### Calculated density of states near the Fermi level, density and volume per atom for crystals that contain mercury

The table lists the density of states near the Fermi level, density and volume per atom of 11 crystals that contain mercury, all calculated with r2SCAN+D3(BJ) in VASP.

```
crystal,structure,DOS within 0.2 eV of the Fermi level (states/eV per atom),density (g/cm³),volume per atom (Å³)
HgSiF6,P4/mmm,0.084,3.931,18.1
HgGeF6,P4/mmm,0.104,4.357,18.4
HgSnF6,P4/mmm,0.108,4.471,20.1
HgPbF6,P4/mmm,0.125,5.196,20.8
Hg2GeSnO5,P3m1,0.157,8.543,14.5
CaLi4HgSn2,R-3m,0.315,5.267,19.9
HgI,CsCl type,0.328,8.971,30.3
HgF,zinc blende,0.389,8.518,21.4
HgF,rock salt,0.429,10.486,17.4
GaHgSeS,R3m,0.544,6.649,23.8
HgI,rock salt,0.586,8.198,33.2
```

The density of states near the Fermi level ranges from 0.084 states/eV per atom for HgSiF6 up to 0.586 states/eV per atom for HgI (rock salt). Crystals with a higher density of states near the Fermi level tend to have a higher density as well.

GaHgSeS and Hg2GeSnO5 provide a counterexample. The density of states near the Fermi level of GaHgSeS is higher (0.544 states/eV per atom against 0.157 states/eV per atom), but the density of GaHgSeS is lower (6.649 g/cm³ against 8.543 g/cm³). HgI (rock salt) and HgI (CsCl type) likewise break the trend: HgI (rock salt) has the higher density of states near the Fermi level (0.586 states/eV per atom against 0.328 states/eV per atom), yet its density of 8.198 g/cm³ is lower than the 8.971 g/cm³ found for HgI (CsCl type). If we separate the 6 crystals that contain fluorine from the rest, their mean density of states near the Fermi level is 0.206 states/eV per atom, compared with 0.386 states/eV per atom for the rest.